Maximum zone-centre phonon frequency without LO shift, band gap and mean nearest-neighbour distance of crystals of space group Immm that contain oxygen

This table gives maximum zone-centre phonon frequency without LO shift, band gap and mean nearest-neighbour distance for 18 crystals of space group Immm that contain oxygen. Calculations done in the unnamed code at the r2SCAN level. The mean atomic mass column comes from the formula, not from the calculations.

```
crystal    max. phonon at Γ, no LO shift (cm⁻¹)  band gap (eV)  mean nearest-neighbour distance (Å)  mean atomic mass (u)
Si3GeO8                                     938          4.850                               1.7730                 23.74
Si3SnO8                                     944          4.563                               1.7971                 27.58
Ge3SnO8                                     855          2.100                               1.8979                 38.72
Li2NiO2                                     635          1.212                               1.8999                 20.91
HfTiGe2O8                                   841          2.015                               1.9216                 41.63
Ru3WO8                                      790          0.000                               1.9227                 51.25
Ti3WO8                                      689          0.000                               1.9600                 37.95
Ti3SnO8                                     796          2.206                               1.9616                 32.53
Hf3GeO8                                     823          2.938                               1.9742                 61.34
Hf3TiO8                                     809          3.024                               2.0149                 59.28
Hf3WO8                                      781          0.000                               2.0408                 70.61
Na2NiO2                                     615          1.253                               2.0469                 27.33
Hf3SnO8                                     792          3.413                               2.0747                 65.18
Zr3SnO8                                     772          3.216                               2.0812                 43.36
Hf3PbO8                                     770          1.939                               2.0924                 72.56
Sr2MnO3                                     535          0.000                               2.1373                 46.36
Na2PtO2                                     558          1.976                               2.1549                 54.61
SrCd2O3                                     560          0.530                               2.2854                 60.07
```

Series with one element swapped down its group: Ti3SnO8 2.206 eV, Zr3SnO8 3.216 eV, Hf3SnO8 3.413 eV. Each step raises band gap. Where the maximum zone-centre phonon frequency without LO shift is higher, the band gap is mostly larger as well. One case that does not fit: Ru3WO8 against Na2PtO2. The maximum zone-centre phonon frequency without LO shift of Ru3WO8 is higher (790 cm⁻¹ against 558 cm⁻¹). Its band gap is smaller (0.000 eV against 1.976 eV). Ru3WO8 and Hf3SnO8 have nearly the same maximum zone-centre phonon frequency without LO shift (790 cm⁻¹ and 792 cm⁻¹). Their band gaps differ clearly: 0.000 eV and 3.413 eV. Split the table. The 3 crystals that contain tungsten have a mean band gap of 0.000 eV. The remaining ones have 2.349 eV.